Here are 7 crystals that contain sulfur. We calculated their band gap, density and mean nearest-neighbour distance with BLYP, using SIESTA 5.4.2. The mean atomic mass isn't a calculated result. It follows straight from the formula.

| crystal | structure | mean atomic mass (u) | band gap (eV) | density (g/cm³) | mean nearest-neighbour distance (Å) |
|---|---|---|---|---|---|
| ZrSiS | P4/nmm | 50.5 | 0.0 | 4.60 | 2.6643 |
| K2VCS | P-6m2 | 34.6 | 0.0 | 2.36 | 2.6180 |
| MgCdS2 | P3m1 | 50.2 | 1.8 | 3.21 | 2.5391 |
| ZnS | P3_121 | 48.7 | 0.0 | 4.57 | 2.5158 |
| CaMgCuS3 | P-62m | 37.4 | 0.0 | 2.77 | 2.4562 |
| VAu2CS | P-6m2 | 97.8 | 0.0 | 8.91 | 2.4054 |
| ZnSO4 | Pnma | 26.9 | 3.6 | 3.68 | 1.6077 |

For the density, the two ends are VAu2CS at 8.91 g/cm³ and K2VCS at 2.36 g/cm³. Now compare the density with the mean atomic mass. A higher density mostly comes with a higher mean atomic mass.

But look at ZnSO4 and CaMgCuS3. ZnSO4 has the higher density, 3.68 g/cm³ against 2.77 g/cm³. Yet its mean atomic mass is lower: 26.9 u against 37.4 u. Why is CaMgCuS3 less dense than ZnSO4? Its atoms are heavier, after all. The answer is space. Each atom in CaMgCuS3 takes 22.4 Å³, against 12.1 Å³ in ZnSO4. Density is mean atomic mass over volume per atom. So the extra room wins.